## Calculated quasiparticle mass enhancement, maximum instantaneous d-shell moment and maximum lasting d-shell moment of crystals that contain cobalt

Here we compare 9 crystals that contain cobalt by their quasiparticle mass enhancement, maximum instantaneous d-shell moment and maximum lasting d-shell moment. The values are not measured but calculated, with PBEsol+DMFT in w2dynamics. All structures had first been relaxed with PBEsol, and the calculations were then done on them. The DMFT results are for the paramagnetic state at 600 K. Unlike the other columns, the mean atomic mass was not calculated but taken from the formula.

```
crystal	structure	mass enhancement	max. instantaneous moment of a d shell (μB)	max. lasting moment of a d shell (μB)	mean atomic mass (u)
CoPd	Pmma	4.9	1.90	1.66	82.68
Co5Ni4	I4/mmm	2.4	1.65	0.94	58.83
CoW	CsCl type	1.7	1.56	0.70	121.39
Al3Co4	I4/mmm	2.4	1.50	0.67	45.24
AlGaCo2Cu2Ru2	P4mm	1.6	1.53	0.58	67.98
AlCo3	Cu3Au type	2.0	1.50	0.56	50.95
CaCoNiSn2	I-4m2	1.6	1.45	0.50	79.02
Co3Mo	P6_3/mmc	1.5	1.77	0.24	68.19
Co3P4	Immm	1.3	1.38	0.16	42.96
```

Crystals with a larger quasiparticle mass enhancement mostly have a larger maximum lasting d-shell moment as well. Compare Al3Co4 with CoW. The quasiparticle mass enhancement of Al3Co4 is 2.4, that of CoW 1.7, and yet the maximum lasting d-shell moment of Al3Co4 (0.67 μB) is smaller than that of CoW (0.70 μB). Of all the crystals listed, CoPd has the largest quasiparticle mass enhancement (4.9) and Co3P4 the smallest (1.3).